Below are 11 point defects in crystals that contain scandium with their distance to the site's neighbours, change in volume per atom and substitution energy, all computed with SevenNet-0 using SevenNet 0.13.0.

| crystal | crystal structure | defect | mean distance to neighbours (Å) | change in volume (%) | substitution energy (eV) |
|---|---|---|---|---|---|
| YScInN3 | I4mm | C-doped, cell of 30 atoms | 2.3496 | 0.150 | 1.7 |
| YScSiO5 | C2 | F-doped, cell of 32 atoms | 1.7129 | 1.434 | 1.1 |
| YSc2InN4 | I-4m2 | Zn-doped, −0.75% biaxial strain in the (001) plane, cell of 40 atoms | 2.3519 | -0.382 | -0.2 |
| YSc4N5 | R-3m | O-doped, cell of 30 atoms | 2.3198 | -0.296 | -3.1 |
| ScInN2 | Pmn2_1 | O-doped, cell of 32 atoms | 2.1802 | -0.469 | -3.4 |
| ScZnAlO4 | R3m | Sn-doped, cell of 28 atoms | 2.0821 | 4.286 | 5.2 |
| Sc3B5As8 | Pm | Se-doped, cell of 32 atoms | 2.3273 | 2.014 | -0.7 |
| Sc3InN4 | Cmmm | Ge-doped, cell of 32 atoms | 2.5225 | 5.218 | 5.2 |
| ScB3O6 | C2 | Pb-doped, cell of 40 atoms | 2.4076 | 4.582 | 6.6 |
| ScInSiGeO7 | P1 | N-doped, cell of 33 atoms | 1.7850 | 0.781 | 4.8 |
| Sc2GeTe4 | I-4m2 | Al-doped, cell of 35 atoms | 2.8842 | -0.617 | -0.5 |

The distance to the site's neighbours is largest for Al-doped Sc2GeTe4 (2.8842 Å) and smallest for F-doped YScSiO5 (1.7129 Å). No pattern connecting distance to the site's neighbours and substitution energy emerges from this table. Mean distance to the site's neighbours: 1.9969 Å for the 4 crystals that contain oxygen, 2.4194 Å for the remaining ones.